The band gap, linear thermal expansion coefficient at 300 K and elastic constant C12 shown here for 11 crystals of space group P2_13 that contain sulfur come from PBEsol calculations run in VASP.

| crystal | band gap (eV) | linear thermal expansion at 300 K (×10⁻⁶/K) | C12 (GPa) |
|---|---|---|---|
| HfSO | 2.73 | 5.1 | 115.1 |
| ZrSO | 2.36 | 5.3 | 110.2 |
| IrSbS | 1.29 | 6.1 | 80.8 |
| TiSO | 1.26 | 6.4 | 109.7 |
| CoAsS | 0.84 | 7.7 | 56.7 |
| PdAsS | 0.00 | 8.0 | 82.8 |
| CoSbS | 0.50 | 8.4 | 58.2 |
| SnSO | 0.20 | 8.6 | 95.4 |
| PdSbS | 0.00 | 8.7 | 72.2 |
| NiAsS | 0.00 | 9.1 | 71.9 |
| NiSbS | 0.00 | 10.2 | 66.0 |

Here the band gap rises steadily as one element moves down its group: TiSO 1.26 eV, ZrSO 2.36 eV, HfSO 2.73 eV. Crystals with a larger band gap tend to have a smaller linear thermal expansion coefficient at 300 K. SnSO and PdAsS go against the trend. With 0.20 eV against 0.00 eV, SnSO has the larger band gap, yet its linear thermal expansion coefficient at 300 K of 8.6 ×10⁻⁶/K is larger than the 8.0 ×10⁻⁶/K of PdAsS.